For 16 crystals that contain gallium, the band gaps were calculated with r2SCAN+rVV10 using the unnamed code and are given below. Before the present calculations, all structures had been relaxed using r2SCAN. The mean atomic mass listed in the table is obtained from the formula alone.

```
crystal             mean atomic mass (u)  band gap (eV)
Sc4Ga2Ge3O15 (Cc)                     32           4.31
AlGaO3 (Cc)                           29           3.98
ScGa11Ge6O30 (P1)                     36           3.42
Ga2GeO5 (C2/c)                        37           3.31
Al3GaAsP3 (Cm)                        40           1.84
Al2Ga3P5 (R3m)                        42           1.82
GaIn3P4 (Cm)                          67           1.07
GaIn3AsP3 (Cm)                        73           0.85
GaInAg2Se4 (I-4)                      90           0.58
AlGa4Sb5 (R3m)                        91           0.53
La2MnGaO6 (R-3)                       50           0.00
Cr4AlGa (P4/nmm)                      51           0.00
GaIn3Se4 (Cmmm)                       91           0.00
Ga2SbAs (R3m)                         84           0.00
Ga5As2P2N (R3m)                       57           0.00
GaFe3 (Cu3Au type)                    59           0.00
```

A higher mean atomic mass is in general accompanied by a smaller band gap. An exception is formed by GaIn3AsP3 and La2MnGaO6: GaIn3AsP3 has the higher mean atomic mass (73 u against 50 u), yet its band gap is larger (0.85 eV against 0.00 eV). For the 3 crystals that contain germanium, the mean band gap amounts to 3.68 eV. For all others it is 0.82 eV.